**Mean nearest-neighbour distance and formation energy across crystals that contain cobalt**

The mean nearest-neighbour distance and formation energy in this table come from PET-OMat-S calculations in UPET 0.3.1 and cover 7 crystals that contain cobalt.

```
crystal        structure  mean nearest-neighbour distance (Å)  formation energy (eV/atom)
CoSiC       half-Heusler                                 2.17                        0.82
CoCu2SnS4          I-42m                                 2.30                       −0.33
CoPtSiGe          P2_1/m                                 2.37                       −0.49
HfTaAl4Co6          Pmm2                                 2.54                       −0.48
Al2CoNi             P2_1                                 2.40                       −0.52
Co6NiRh               Pm                                 2.48                        0.04
MnFe2Co7            P3m1                                 2.46                        0.05
```

Of all entries, CoSiC has the highest formation energy, at 0.82 eV/atom, and Al2CoNi has the lowest, at −0.52 eV/atom. Knowing the mean nearest-neighbour distance of a crystal here tells you little about its formation energy. Keep in mind that some of these crystals exist only on paper. Whether all of them can be made is not something these calculations show.